## Results for films with (110) faces: mean nearest-neighbour distance, minimum direct gap, ionisation energy and electron affinity

You'll find 8 films with (110) faces listed below together with their mean nearest-neighbour distance, minimum direct gap, ionisation energy and electron affinity, each calculated with r2SCAN+D3(BJ) using the unnamed plane-wave code.

```
crystal       crystal structure                     film  mean nearest-neighbour distance (Å)  minimum direct gap (eV)  ionisation energy (eV)  electron affinity (eV)
ZnO(110)               P4_2/mnm                    9.8 Å                               1.8943                    1.542                    6.01                     4.5
Sr2SnO4(110)               Cmce                    7.8 Å                               2.1088                    3.085                    5.12                     2.2
ZnCN2(110)                I-42d                    9.3 Å                               1.3923                    3.984                    6.33                     2.7
LiZnP(110)         half-Heusler                   18.3 Å                               2.4251                    1.711                    4.18                     2.8
Ga2InN3(110)                  –  10 Å, In at the surface                               1.9569                    0.444                    4.76                     4.3
LaSO(110)                  Cmce                    5.4 Å                               2.1534                    2.510                    4.15                     1.7
HfO2(110)                P2_1/c                    7.2 Å                               2.0113                    4.506                    6.25                     1.8
IrO2(110)              I4_1/amd                    5.5 Å                               1.8641                    0.356                    5.79                     5.5
```

- The electron affinity ranges from 1.7 eV for LaSO(110) up to 5.5 eV for IrO2(110).
- There is a general tendency for the minimum direct gap to be smaller where the electron affinity is larger.
- Take ZnCN2(110) and LaSO(110), which do not fit: the electron affinity of ZnCN2(110) is larger (2.7 eV, against 1.7 eV for LaSO(110)), whilst its minimum direct gap is larger (3.984 eV, against 2.510 eV).